# Computed volume per atom and density across crystals that contain selenium

For 13 crystals that contain selenium, the volume per atom and density were calculated with MACE-MPA-0 using MACE. The results are given below.

```
crystal        structure  volume per atom (Å³)  density (g/cm³)
AlGaSe3              R3c                21.592            5.131
MgZnAl4Se8         F-43m                22.094            4.452
TlAgSe2            I-4m2                25.893            7.538
AlGaSe5              I-4                25.968            4.490
Ga2Se3              Imm2                26.314            4.750
Li2HgSiTeSe3          Cm                26.325            4.787
Ca3SnSe4            Pmmm                27.150            4.242
GaInTeSe          P4/mbm                29.347            5.532
LiInTeSe      I2_12_12_1                30.113            4.526
Ga2Tl2Te3Se         Cmcm                31.765            6.600
RbInSe              Cmcm                33.142            4.664
Ba2GeTe2Se2       P2_1/m                35.196            5.125
TaSbSe5               Pm                38.188            4.333
```

No consistent relation between the density and the volume per atom is apparent here. Density equals the mean atomic mass divided by the volume per atom. With the mass in u and the volume in Å³, multiplying by 1.6605 gives the density in g/cm³. AlGaSe3 and Ba2GeTe2Se2 match closely in density (5.131 g/cm³, 5.125 g/cm³) but not in volume per atom (21.592 Å³, 35.196 Å³).